# Energy above the bulk and maximum atomic spin moment for a set of sheets that contain vanadium

Below, 7 sheets that contain vanadium are compared by their energy above the bulk and maximum atomic spin moment. Every entry is a calculated result, obtained with r2SCAN+D3(BJ) in VASP.

| crystal | form | energy above the bulk (J/m²) | max. spin moment of an atom (μB) |
|---|---|---|---|
| VClO | 2 layers | 0.26 | 1.88 |
| VTe2 | single layer | 0.43 | 1.61 |
| ZrHfV2Se8 | 2 layers | 0.40 | 1.44 |
| VSnSe4 | 2 layers | 0.36 | 1.40 |
| VSnSe2S2 | single layer | 0.35 | 1.31 |
| VF4 | 2 layers | 0.24 | 1.01 |
| VMoO5 | 2 layers | 0.75 | 0.97 |

The maximum atomic spin moment ranges from 0.97 μB for VMoO5 to 1.88 μB for VClO. In this table, the maximum atomic spin moment and the energy above the bulk show no clear relation.